The table summarizes the density of states near the Fermi level and mean nearest-neighbour distance computed for 19 films that contain aluminium, using the PBE method as implemented in GPAW.

| crystal | crystal structure | film | DOS within 0.2 eV of the Fermi level (states/eV per atom) | mean nearest-neighbour distance (Å) |
|---|---|---|---|---|
| AlGaCo2(110) | P4/mmm | 4.1 Å | 1.607 | 2.477 |
| AlNiRu2(101) | – | 8 Å, Al at the surface | 1.233 | 2.553 |
| Ba2AlAs(010) | Amm2 | 12.7 Å | 0.805 | 3.046 |
| VAl(110) | P4/mmm | 7.6 Å | 0.791 | 2.613 |
| ZrAl(11-20) | WC type | 6.1 Å | 0.697 | 2.842 |
| GaAlAs2(110) | P4/mmm | 13.4 Å | 0.595 | 2.618 |
| Al4CoRu(11-20) | R-3m | 4.1 Å | 0.594 | 2.370 |
| Nb3Al4W3Si8(010) | – | 12 Å, Al at the surface | 0.539 | 2.639 |
| TaAl3(100) | – | 8 Å, Al at the surface | 0.522 | 2.715 |
| AlNi(001) | P2_13 | 6.9 Å | 0.498 | 2.401 |
| AlIn(101) | P4/mmm | 10.3 Å | 0.479 | 2.921 |
| Al2Ni(001) | Immm | 16.0 Å | 0.477 | 2.559 |
| Al2Ga(001) | C2/m | 18.8 Å | 0.454 | 2.866 |
| AlGa2As3(001) | – | 8 Å, Ga at the surface | 0.453 | 2.639 |
| Al3Cu5Bi2(110) | – | 10 Å, Bi at the surface | 0.448 | 2.591 |
| AlCu(11-20) | WC type | 5.6 Å | 0.427 | 2.482 |
| Al6CuPt2(10-10) | P-3m1 | 14.3 Å | 0.410 | 2.510 |
| Al2NiCu(110) | P4/mmm | 4.1 Å | 0.368 | 2.487 |
| GaAlSb2(010) | Cm | 11.0 Å | 0.282 | 2.780 |

For the crystals considered here, mean nearest-neighbour distance and density of states near the Fermi level vary largely independently of each other. Although the mean nearest-neighbour distances of AlGaCo2(110) and Al2NiCu(110) are almost equal, at 2.477 Å and 2.487 Å, their densities of states near the Fermi level differ markedly, at 1.607 states/eV per atom and 0.368 states/eV per atom.